## Volume per atom and density for a set of crystals of space group C2/m

The table below lists the volume per atom and density of 9 crystals of space group C2/m, as calculated with PET-OMat-S in UPET. The mean atomic mass is included for reference. It is fixed by the formula and does not come from the calculations.

\begin{tabular}{lrrr}
\hline
crystal & volume per atom (Å³) & mean atomic mass (u) & density (g/cm³) \\
\hline
Al2CuB6 & 8.49 & 20 & 4.0 \\
Sc2BN3 & 10.62 & 24 & 3.7 \\
Al8Si3C3 & 15.82 & 24 & 2.5 \\
Fe5Ni2 & 11.48 & 57 & 8.2 \\
Cd4Ni3 & 17.67 & 89 & 8.4 \\
TiTa4NbC4 & 12.75 & 91 & 11.9 \\
CdPbS2 & 23.99 & 96 & 6.6 \\
AlGaInTe3 & 27.82 & 99 & 5.9 \\
Zr4CoIr7 & 16.63 & 147 & 14.7 \\
\hline
\end{tabular}

The largest volume per atom in the table is found for AlGaInTe3, at 27.82 Å³, and the smallest volume per atom for Al2CuB6, at 8.49 Å³. The mean atomic mass and the volume per atom are seen to rise together in most cases, so that crystals with a higher mean atomic mass tend to show a larger volume per atom. Exceptions do occur. For Zr4CoIr7, a mean atomic mass of 147 u is found together with a volume per atom of 16.63 Å³, and for CdPbS2, a mean atomic mass of 96 u together with a volume per atom of 23.99 Å³. Thus Zr4CoIr7 has the higher mean atomic mass, but its volume per atom is smaller.